Fermi velocity and density of states near the Fermi level of crystals that contain rhodium

In the table, 11 crystals that contain rhodium are given with their Fermi velocity and density of states near the Fermi level, which were obtained from LDA calculations in FLEUR MaX-R8.1. All structures had been relaxed beforehand, with PBEsol. The mean atomic mass is derived from the formula of each crystal rather than calculated.

| crystal | structure | mean atomic mass (u) | mean Fermi velocity (×10⁵ m/s) | DOS within 0.2 eV of the Fermi level (states/eV per atom) |
|---|---|---|---|---|
| NiPd2Rh | Pmm2 | 94 | 2.09 | 1.9 |
| Co3Rh | P-6m2 | 70 | 2.54 | 1.4 |
| TiAlCuRh | P4mm | 60 | 3.19 | 0.8 |
| TiNbRhMo | F-43m | 85 | 3.37 | 0.5 |
| NbAg2Rh | P4/mmm | 103 | 3.48 | 1.0 |
| Cu2Rh | CdI2 type | 77 | 3.93 | 0.8 |
| PtRh | P4/mmm | 149 | 3.98 | 1.7 |
| RhIr3 | I4/mmm | 170 | 5.66 | 1.0 |
| NbRhIr2 | P4/mmm | 145 | 6.13 | 0.4 |
| AlCuAgRh | F-43m | 75 | 6.87 | 0.4 |
| AlCuRh | Pmmm | 64 | 7.12 | 0.4 |

Among the listed crystals, the Fermi velocity is highest for AlCuRh, at 7.12 ×10⁵ m/s, and lowest for NiPd2Rh, at 2.09 ×10⁵ m/s. Fermi velocity and density of states near the Fermi level tend to run in opposite directions: where the Fermi velocity is higher, the density of states near the Fermi level is mostly lower. This does not hold for every pair. PtRh has a higher Fermi velocity than TiAlCuRh (3.98 ×10⁵ m/s against 3.19 ×10⁵ m/s), but a higher density of states near the Fermi level (1.7 states/eV per atom against 0.8 states/eV per atom). For RhIr3 and TiNbRhMo, too, the tendency does not hold. The Fermi velocity of RhIr3 is higher (5.66 ×10⁵ m/s against 3.37 ×10⁵ m/s), but a density of states near the Fermi level of 1.0 states/eV per atom is calculated for RhIr3, which is higher than the 0.5 states/eV per atom obtained for TiNbRhMo. The mean Fermi velocity is 5.73 ×10⁵ m/s for the 3 crystals that contain aluminium and 3.90 ×10⁵ m/s for all others.

It should be kept in mind that some of these crystals exist only on paper. Calculations of this kind do not establish whether they can be made.